**Calculated band gap and ionisation energy of films with (001) faces**

Calculations with HSE03 in VASP 6.6.1 gave the band gap and ionisation energy shown below for 17 films with (001) faces. Before these calculations, all structures had been relaxed with PBEsol.

```
crystal      crystal structure                     film  band gap (eV)  ionisation energy (eV)
Gd2YN3(001)                  –   7 Å, Gd at the surface          0.329                     2.9
YSc2N3(001)                  –   7 Å, Sc at the surface          0.674                     4.3
PbTe(001)            rock salt                    9.6 Å          1.062                     4.7
PbSe(001)            rock salt                    9.2 Å          1.080                     4.6
SnSiO4(001)            P-42_1m                   11.9 Å          1.409                     6.2
AgCl(001)            rock salt                   13.6 Å          2.220                     6.1
SrO(001)                     –  13 Å, Sr at the surface          3.268                     4.4
CaS(001)             rock salt                    8.5 Å          3.333                     5.3
MnF2(001)               rutile                    9.9 Å          3.347                     5.8
TlI(001)                     –   8 Å, Tl at the surface          3.679                     6.2
ThS2(001)                 Pnma                    4.3 Å          3.869                     7.3
KI(001)                      –    8 Å, K at the surface          4.495                     6.3
RbI(001)                     –   8 Å, Rb at the surface          4.565                     6.2
CsI(001)                     –   8 Å, Cs at the surface          4.703                     6.0
MgO(001)             rock salt                   12.6 Å          4.744                     6.2
ZrHfO4(001)             P2_1/c                   10.7 Å          4.850                     7.5
HfO2(001)               P2_1/c                   10.3 Å          4.931                     8.0
```

As a rule, the band gap is larger for the crystals whose ionisation energy is higher. The tendency does not hold for SnSiO4(001) and MnF2(001). Although SnSiO4(001) has the higher ionisation energy, 6.2 eV against 5.8 eV, its band gap of 1.409 eV is smaller than the 3.347 eV of MnF2(001). The ionisation energy of AgCl(001), 6.1 eV, is close to that of RbI(001), 6.2 eV. Their band gaps differ clearly: 2.220 eV against 4.565 eV.